For 7 iron-doped crystals that contain oxygen, we calculated the maximum atomic spin moment and gap between filled and empty levels. The calculations used PBEsol and were carried out in GPAW.

| crystal | crystal structure | defect | max. spin moment of an atom (μB) | gap between filled and empty levels (eV) |
|---|---|---|---|---|
| BaSrTi2O6 | R3m | Fe-doped, cell of 30 atoms | 1.7 | 0.000 |
| HfTi2VO8 | Pm | Fe-doped, cell of 24 atoms | 3.8 | 0.015 |
| MnN2O6 | Pa-3 | Fe-doped, cell of 36 atoms | 4.4 | 0.060 |
| Sr4PtO6 | R-3c | Fe-doped, cell of 44 atoms | 1.7 | 0.148 |
| TiMnO3 | R3c | Fe-doped, cell of 40 atoms | 4.0 | 0.230 |
| GeO2 | P4_2/mnm | Fe-doped, cell of 24 atoms | 1.6 | 0.435 |
| SiGeO4 | C222_1 | Fe-doped, cell of 24 atoms | 3.0 | 0.890 |

The maximum atomic spin moment is largest for Fe-doped MnN2O6 (4.4 μB) and smallest for Fe-doped GeO2 (1.6 μB). There is no clear link between the maximum atomic spin moment and the gap between filled and empty levels in these crystals.